I calculated the band gap and volume per atom of 12 crystals of space group R3m that contain oxygen with PBE, running GPAW, and set out the values in the table below. The mean atomic mass in the table is not a result of the calculations. It follows directly from the chemical formula.

<table>
<tr><th>crystal</th><th>mean atomic mass (u)</th><th>band gap (eV)</th><th>volume per atom (Å³)</th></tr>
<tr><td>BaSnO2</td><td>72.0</td><td>1.793</td><td>21.663</td></tr>
<tr><td>SrSnO2</td><td>59.6</td><td>1.917</td><td>19.341</td></tr>
<tr><td>LaScSb2O6</td><td>52.3</td><td>3.418</td><td>18.416</td></tr>
<tr><td>Al3Fe3Te4O4</td><td>58.8</td><td>0.000</td><td>17.966</td></tr>
<tr><td>BaCeO2F2</td><td>57.9</td><td>1.867</td><td>16.805</td></tr>
<tr><td>BaSnO2F2</td><td>54.3</td><td>1.425</td><td>15.180</td></tr>
<tr><td>Al3Fe3Se4O4</td><td>44.9</td><td>0.000</td><td>14.486</td></tr>
<tr><td>ZnCdO2</td><td>52.4</td><td>0.000</td><td>14.441</td></tr>
<tr><td>MgHfO3</td><td>50.2</td><td>1.946</td><td>14.339</td></tr>
<tr><td>FeAsO3</td><td>35.8</td><td>0.939</td><td>13.404</td></tr>
<tr><td>PbTiO3</td><td>60.6</td><td>2.384</td><td>12.948</td></tr>
<tr><td>BaSrTi2O6</td><td>41.7</td><td>2.341</td><td>12.895</td></tr>
</table>

With a volume per atom of 14.486 Å³, Al3Fe3Se4O4 is very close to MgHfO3 at 14.339 Å³. The band gap, on the other hand, is 0.000 eV for Al3Fe3Se4O4 and 1.946 eV for MgHfO3. I have looked for a pattern linking volume per atom and band gap in these data and found none that is clear. Averaged over the 3 crystals that contain iron, the band gap is 0.313 eV. For the remaining crystals the mean is 1.899 eV.